Distance to the site's neighbours and change in volume per atom for a set of point defects in crystals that contain cadmium

This table collects distance to the site's neighbours and change in volume per atom for 10 point defects in crystals that contain cadmium, each calculated with PET-OMat-S in UPET.

| crystal | crystal structure | defect | mean distance to neighbours (Å) | change in volume (%) |
|---|---|---|---|---|
| ZnCdO2 | P3m1 | 12.5% N, −2.4% biaxial strain in the (0001) plane | 2.1085 | 0.421 |
| CdSn5O6 | Pmm2 | Sb-doped, cell of 24 atoms | 2.1124 | -0.060 |
| Zn3CdHg2S6 | P3m1 | Ga-doped, cell of 36 atoms | 2.3809 | 0.947 |
| MgZn2Cd3S6 | P3m1 | Li-doped, cell of 36 atoms | 2.4139 | -0.649 |
| Cr2CdS4 | spinel | 12.5% Pt | 2.4229 | 0.446 |
| Cd4SeS3 | Pmm2 | Mn-doped, cell of 32 atoms | 2.4412 | -1.152 |
| Cd3SeS2 | P3m1 | 16.7% Ga | 2.5292 | -1.304 |
| CdSe | zinc blende | Mn-doped, cell of 32 atoms | 2.5583 | -0.992 |
| Zn2CdHgS4 | R3m | Se-doped, cell of 32 atoms | 2.5865 | 0.921 |
| CdSiAs2 | I-42d | Se-doped, cell of 32 atoms | 2.6530 | 0.703 |

Sorting the table by change in volume per atom leaves the distance to the site's neighbours without any clear pattern. Distance to the site's neighbours ranges from 2.1085 Å for ZnCdO2 with 12.5% N up to 2.6530 Å for Se-doped CdSiAs2.